## Films that contain hydrogen: calculated band gap, electron affinity and ionisation energy

We calculate the band gap, electron affinity and ionisation energy of 10 films that contain hydrogen with PBE, using CP2K 2026.2, and collect the results in the table below.

| crystal | crystal structure | film | band gap (eV) | electron affinity (eV) | ionisation energy (eV) |
|---|---|---|---|---|---|
| Mg2Zn2HF7(100) | – | 13 Å, H at the surface | 2.3 | 4.0 | 6.2 |
| Sr2Ca2H7Br(010) | – | 14 Å, Br at the surface | 3.2 | 2.9 | 6.1 |
| Sr2Ca2H7Cl(010) | – | 14 Å, Cl at the surface | 3.2 | 2.5 | 5.7 |
| Ca2HF3(010) | – | 8 Å, H at the surface | 3.3 | 2.2 | 5.5 |
| KAlHF3(100) | – | 7 Å, H at the surface | 5.6 | 1.5 | 7.1 |
| Sr2Ca2H7F(010) | – | 14 Å, F at the surface | 3.1 | 1.0 | 4.0 |
| Cs2HF(11-20) | R-3m | 6.6 Å | 2.3 | 1.0 | 3.3 |
| SrCaH4(010) | – | 14 Å, H at the surface | 3.0 | 0.9 | 3.8 |
| Ca2OsH6(111) | Fm-3m | 4.1 Å | 2.8 | 0.9 | 3.7 |
| NaH(001) | rock salt | 7.2 Å | 3.4 | 0.8 | 4.2 |

In general, a larger electron affinity goes with a higher ionisation energy in this table. Compare Cs2HF(11-20) and NaH(001): the electron affinity is 1.0 eV for Cs2HF(11-20) and 0.8 eV for NaH(001), while the ionisation energy is 3.3 eV and 4.2 eV. So Cs2HF(11-20) has the larger electron affinity but a lower ionisation energy. The electron affinity ranges from 0.8 eV for NaH(001) up to 4.0 eV for Mg2Zn2HF7(100).